We calculated the density of states near the Fermi level and defect formation energy of 14 point defects in crystals that contain ruthenium with PBEsol, using VASP 6.6.1, and list them in the following table.

```
crystal      crystal structure                                                                        defect  DOS within 0.4 eV of the Fermi level (states/eV per atom)  defect formation energy (eV)
Ru                         fcc                                             Ru interstitial, cell of 28 atoms                                                      0.947                          8.06
Ru4Pb4O13                F-43m                                     O vacancy (site 1 of 3), cell of 41 atoms                                                      0.555                          3.81
RuB2                      Pmmn                                              B interstitial, cell of 25 atoms                                                      0.277                          3.30
Ru7Mo                     Cmm2                                                  Mo vacancy, cell of 31 atoms                                                      0.887                          3.20
BaNiRuAs2                I-4m2                                                  Ba vacancy, cell of 24 atoms                                                      0.653                          2.37
Al4CuRu                   I422                                                  Ru vacancy, cell of 23 atoms                                                      0.440                          2.17
Al6CoNi2Ru3              P-3m1                                    Ru vacancy (site 2 of 2), cell of 35 atoms                                                      0.298                          1.30
AlRu                      R-3m  Ru-on-Al antisite, −1.5% biaxial strain in the (111) plane, cell of 32 atoms                                                      0.794                          1.18
Al6Cu2Ru                 P-3m1                                           Al-on-Ru antisite, cell of 36 atoms                                                      0.343                          1.10
ZnPdRuPb                  P4mm                                           Pd-on-Zn antisite, cell of 32 atoms                                                      0.542                          0.68
FeRu2Sn                Heusler                                                  Ru vacancy, cell of 31 atoms                                                      0.767                          0.48
IrRu                    P4/mmm                                           Ir-on-Ru antisite, cell of 32 atoms                                                      0.901                         -0.10
IrRuO4                 P-42_1m                                           Ru-on-Ir antisite, cell of 24 atoms                                                      0.525                         -0.76
Ir3RuO8                   Immm                             Ru-on-Ir antisite (site 2 of 2), cell of 24 atoms                                                      0.484                         -0.82
```

The B interstitial in RuB2 sits at the bottom of the density of states near the Fermi level range with 0.277 states/eV per atom, and the Ru interstitial in Ru at the top with 0.947 states/eV per atom. No clear trend connects density of states near the Fermi level with defect formation energy in this set. Defect energies are for neutral defects, with atoms exchanged with the pure elements.